Calculated minimum direct gaps of crystals of three elements

Listed here are minimum direct gaps for 8 crystals of three elements. The values were obtained from calculations with HSE06 in the unnamed plane-wave code. The calculations were performed on structures relaxed in advance with PBEsol. Unlike the other columns, the mean atomic mass follows from the formula alone.

| crystal | structure | minimum direct gap (eV) | mean atomic mass (u) |
|---|---|---|---|
| InAlSb2 | P3m1 | 1.181 | 96.33 |
| HfSn2N4 | Pm | 1.860 | 67.42 |
| VTlO3 | Pbcm | 4.016 | 60.66 |
| ScTaO4 | P-4m2 | 4.481 | 48.32 |
| Sc5InN6 | P2/m | 1.558 | 35.30 |
| ZrTiO4 | P2/c | 4.468 | 33.85 |
| ZrTiO4 | C2/m | 4.616 | 33.85 |
| ZrSiO4 | P4/nbm | 5.312 | 30.55 |

Where the minimum direct gap is larger, the mean atomic mass is usually lower. One exception is given by VTlO3 and Sc5InN6, with values of minimum direct gap of 4.016 eV and 1.558 eV and values of mean atomic mass of 60.66 u and 35.30 u. Here the crystal with the larger minimum direct gap, VTlO3, has the higher mean atomic mass. At the top of the range in minimum direct gap stands ZrSiO4 with 5.312 eV. At the bottom stands InAlSb2 with 1.181 eV.